## Calculated electron affinity, band gap and ionisation energy of films that contain arsenic

The values below are calculated, not measured. They give the electron affinity, band gap and ionisation energy of 9 films that contain arsenic, from optB88-vdW runs in CP2K 2026.2. The structures used here come from an earlier relaxation with PBEsol.

```
crystal            crystal structure    film  electron affinity (eV)  band gap (eV)  ionisation energy (eV)
Sr2ZnAsP(100)                 Cmc2_1   4.2 Å                   2.803          0.246                   3.050
Ga3SbAs2(100)                   Imm2   8.2 Å                   3.946          0.868                   4.815
Ga3In2As5(11-20)                 R3m   8.3 Å                   3.928          1.030                   4.958
GaAs(10-10)                 wurtzite  10.4 Å                   4.135          0.887                   5.022
AlInSbAs(11-20)                  R3m   8.6 Å                   4.104          0.932                   5.036
Ga5As4P(11-20)                   R3m   7.9 Å                   4.141          1.018                   5.159
Al2SbAs(11-20)                   R3m   8.4 Å                   4.327          0.985                   5.312
AlGa4As3P2(11-20)                R3m   7.9 Å                   4.234          1.099                   5.332
AlTlAsP(11-20)                  P3m1   8.2 Å                   4.360          1.181                   5.542
```

AlTlAsP(11-20) has the largest electron affinity in the table, 4.360 eV. Sr2ZnAsP(100) has the smallest, 2.803 eV. The electron affinity and the ionisation energy tend to rise together. A larger electron affinity usually comes with a higher ionisation energy. Ga3In2As5(11-20) and Ga3SbAs2(100) are a counterexample. With 3.946 eV against 3.928 eV, Ga3SbAs2(100) has the larger electron affinity. But its ionisation energy is lower: 4.815 eV, against 4.958 eV for Ga3In2As5(11-20).